With UPET 0.3.1, the Poisson's ratio, formation energy, longitudinal speed of sound and density were computed at the PET-MAD-S 1.6 level for 8 crystals of space group Cm, which are collected in the following table.

\begin{tabular}{lrrrr}
\hline
crystal & Poisson's ratio & formation energy (eV/atom) & longitudinal speed of sound (km/s) & density (g/cm³) \\
\hline
AlGa5N6 & 0.254 & -0.839 & 7.78 & 5.67 \\
Zr4Si7Ge & 0.192 & -0.646 & 6.69 & 5.17 \\
Al5InAs3P3 & 0.262 & -0.607 & 5.96 & 3.49 \\
Zn3Al3SbAs2Se3 & 0.264 & -0.666 & 4.73 & 4.54 \\
Ga6Sb5As & 0.245 & -0.260 & 4.12 & 5.48 \\
Rb2Na2Se3S3 & 0.270 & -0.848 & 3.19 & 3.21 \\
Cs2LiGaHF5 & 0.301 & -2.641 & 3.13 & 4.30 \\
Cs3KSe6 & 0.277 & -0.979 & 2.25 & 4.04 \\
\hline
\end{tabular}

A tendency is seen for the Poisson's ratio to be lower where the formation energy is higher. One deviation is found for Al5InAs3P3 and AlGa5N6. The formation energy is -0.607 eV/atom for Al5InAs3P3 and -0.839 eV/atom for AlGa5N6, while the Poisson's ratio is 0.262 and 0.254, so the Poisson's ratio of Al5InAs3P3 is higher despite its higher formation energy. The Poisson's ratio ranges from 0.192 for Zr4Si7Ge to 0.301 for Cs2LiGaHF5.